Let us work through a set of 11 crystals that contain silicon. Their densities of states at the Fermi level were calculated with VASP at the LAK level and are listed below. The atomic positions and cell shapes were taken from a relaxation with PBE. One column is different: the mean atomic mass is simply taken from the formula of each crystal.

| crystal | DOS at the Fermi level (states/eV per atom) | mean atomic mass (u) |
|---|---|---|
| AlRu3W3Si2 (P-62m) | 0.65 | 104 |
| NbVSi2 (Cmmm) | 0.59 | 50 |
| TiVSi2 (Cmmm) | 0.58 | 39 |
| TiIrSi2 (Pmn2_1) | 0.51 | 74 |
| CoIrSi2 (Pmn2_1) | 0.34 | 77 |
| TaSiGeC (R3m) | 0.32 | 73 |
| ZrSiGeC (R3m) | 0.26 | 51 |
| Co2PdPtSi4 (Pm) | 0.15 | 66 |
| PtIrSi2 (Pmn2_1) | 0.12 | 111 |
| SiGePbC (R3m) | 0.04 | 80 |
| SnGeSiC (R3m) | 0.01 | 58 |

In this set of crystals, knowing the mean atomic mass tells us little about the density of states at the Fermi level. Look at NbVSi2 next to ZrSiGeC: a mean atomic mass of 50 u against 51 u is hardly a difference, but a density of states at the Fermi level of 0.59 states/eV per atom against 0.26 states/eV per atom clearly is. The highest density of states at the Fermi level in the table belongs to AlRu3W3Si2 (0.65 states/eV per atom). The lowest belongs to SnGeSiC (0.01 states/eV per atom).